Calculations with mBJ in VASP gave the band gap, effective hole mass and effective electron mass for 13 crystals of space group Amm2, which are tabulated below. The calculations were carried out on structures relaxed with r2SCAN. Values of the mean atomic mass were taken from the formula of each crystal rather than from the calculations.

| crystal | mean atomic mass (u) | band gap (eV) | hole mass (mₑ) | electron mass (mₑ) |
|---|---|---|---|---|
| Cd2Hg2TeSeS2 | 112 | 0.60 | 0.292 | 0.120 |
| Sc6AlIn3N10 | 39 | 1.27 | 0.607 | 0.440 |
| Sc6AlGa3N10 | 32 | 1.42 | 0.408 | 0.399 |
| Zn2Cd2TeSeS2 | 78 | 1.92 | 0.437 | 0.215 |
| BaTi2SnO6 | 45 | 1.97 | 2.082 | 1.149 |
| NbPb2BiO6 | 81 | 2.48 | 0.730 | 0.760 |
| SrTi3Pb2O9 | 53 | 2.58 | 0.854 | 0.991 |
| KScSn2O6 | 42 | 3.10 | 1.971 | 0.308 |
| Sr3ZrHfTiO9 | 48 | 3.59 | 1.637 | 1.116 |
| CaHf2SnO6 | 61 | 3.90 | 0.896 | 0.974 |
| KScZr2O6 | 36 | 4.43 | 2.165 | 1.671 |
| LuHfAlO5 | 58 | 5.30 | 2.872 | 0.679 |
| ZrHfAl4O10 | 34 | 5.85 | 1.415 | 4.553 |

Crystals with a larger effective electron mass mostly showed a larger band gap as well. The tendency did not hold for BaTi2SnO6 compared with LuHfAlO5: with a larger effective electron mass (1.149 mₑ against 0.679 mₑ), BaTi2SnO6 had a smaller band gap, 1.97 eV against 5.30 eV. The effective electron mass ranged from 0.120 mₑ for Cd2Hg2TeSeS2 to 4.553 mₑ for ZrHfAl4O10.